We calculated the net spin moments per atom of 11 crystals that contain germanium with LDA, running the calculations in GPAW. The table gathers the results. The structures used here were relaxed beforehand with r2SCAN, another method. One column needs no calculation at all: the mean atomic mass comes straight from the formula.

| crystal | mean atomic mass (u) | net moment per atom (μB) |
|---|---|---|
| RuGe3O8 (Immm) | 37.25 | 0.12 |
| Mn3Ge (Cu3Au type) | 59.36 | 1.63 |
| Mn3Ge (P6_3/mmc) | 59.36 | 1.59 |
| CrCo2Ge (Heusler) | 60.62 | 1.00 |
| MgMn6Ge6 (P6/mmm) | 60.75 | 0.85 |
| Fe2CoGe (F-43m) | 60.81 | 1.23 |
| GaNi9Ge2 (P-3m1) | 61.93 | 0.00 |
| MgMn6Ge5Sn (P-6m2) | 64.29 | 0.91 |
| MgMn6Ge3Sn3 (P-6m2) | 71.38 | 1.01 |
| MgMn6GeSn5 (P6mm) | 78.47 | 1.11 |
| Co4PtGe (P-6m2) | 83.91 | 0.89 |

Plotting mean atomic mass against net spin moment per atom for these crystals would give no clear trend. Scanning the net spin moment per atom column, you will find the largest value for Mn3Ge (Cu3Au type), at 1.63 μB, and the smallest for GaNi9Ge2, at 0.00 μB.